The work function and density of states near the Fermi level of 11 films with (110) faces were calculated with LDA in VASP and are listed below. All structures were first relaxed with PBEsol.

```
crystal        crystal structure                     film  work function (eV)  DOS within 0.2 eV of the Fermi level (states/eV per atom)
AlIr(110)              CsCl type                    6.3 Å                5.25                                                      0.535
AlCo(110)              CsCl type                   10.0 Å                5.11                                                      0.590
MnRh2Sn(110)             Heusler                    4.4 Å                4.86                                                      0.786
MnCdCoSi(110)               P4mm                    3.9 Å                4.83                                                      1.206
AlCoCu(110)         half-Heusler                    7.7 Å                4.72                                                      0.950
WSiGe(110)                  I4mm                    9.2 Å                4.63                                                      0.598
HfW(110)               CsCl type                   14.0 Å                4.59                                                      1.413
HfAlPd(110)         half-Heusler                    8.7 Å                4.16                                                      1.071
YBi(110)               rock salt                   11.0 Å                4.12                                                      0.340
NaInPtPb(110)              F-43m                    4.9 Å                3.33                                                      0.415
La2CdHg(110)                   –  11 Å, Hg at the surface                3.21                                                      1.143
```

In this table, work function and density of states near the Fermi level show no clear relation. Similar work function, different density of states near the Fermi level: WSiGe(110) has 4.63 eV and 0.598 states/eV per atom, HfW(110) has 4.59 eV and 1.413 states/eV per atom.